For 7 films that contain tellurium, electron affinity, minimum direct gap and ionisation energy were computed at the PBE+D4 level with VASP 6.6.1, as listed below. The calculations used structures previously relaxed with PBEsol.

| crystal | crystal structure | film | electron affinity (eV) | minimum direct gap (eV) | ionisation energy (eV) |
|---|---|---|---|---|---|
| MgZn2Te3(100) | – | 11 Å, Te at the surface | 3.33 | 2.01 | 5.334 |
| Hg2TeSe(110) | Pmc2_1 | 7.7 Å | 4.39 | 0.64 | 5.030 |
| MgCdTe2(11-20) | R3m | 4.6 Å | 3.20 | 2.42 | 5.619 |
| Mg5Zn10Te9Se6(100) | – | 11 Å, Se at the surface | 3.81 | 1.61 | 5.419 |
| Bi2TeO2(101) | I4/mmm | 11.4 Å | 3.27 | 0.75 | 3.895 |
| BiSb3Te5Se(010) | Cm | 4.3 Å | 3.53 | 1.25 | 4.775 |
| BaAl2Te4(100) | I422 | 12.7 Å | 3.56 | 1.82 | 5.384 |

A larger minimum direct gap tends to go with a higher ionisation energy in this set. MgZn2Te3(100) and Mg5Zn10Te9Se6(100) go against this: MgZn2Te3(100) has the larger minimum direct gap (2.01 eV against 1.61 eV), yet its ionisation energy is lower, 5.334 eV against 5.419 eV. The ionisation energy ranges from 3.895 eV for Bi2TeO2(101) to 5.619 eV for MgCdTe2(11-20).